The following data cover 8 films with (110) faces. Their electron affinity, ionisation energy, mean nearest-neighbour distance and band gap were calculated with HSE06, using VASP 6.6.1.

| crystal | crystal structure | film | electron affinity (eV) | ionisation energy (eV) | mean nearest-neighbour distance (Å) | band gap (eV) |
|---|---|---|---|---|---|---|
| SnS2(110) | I-42d | 10.1 Å | 4.6 | 7.3 | 2.34 | 2.7 |
| CdZnS2(110) | I-42d | 4.0 Å | 3.3 | 6.7 | 2.31 | 3.5 |
| SiN2(110) | Pa-3 | 7.9 Å | 4.5 | 6.2 | 1.58 | 1.7 |
| TaNO(110) | P2_1/c | 7.0 Å | 3.1 | 6.0 | 1.96 | 2.9 |
| AlInP2(110) | I-42d | 8.0 Å | 3.8 | 6.0 | 2.38 | 2.2 |
| TlCl(110) | rock salt | 11.2 Å | 2.8 | 5.9 | 3.12 | 3.0 |
| Pb3TeSe2(110) | P2/m | 11.4 Å | 4.0 | 5.0 | 2.92 | 1.0 |
| Mg3BN3(110) | P4/mmm | 6.5 Å | 2.8 | 4.4 | 1.74 | 1.6 |

The values of mean nearest-neighbour distance span the interval between SiN2(110), with 1.58 Å, and TlCl(110), with 3.12 Å. Within this set of crystals, the ionisation energy cannot be read off from the mean nearest-neighbour distance.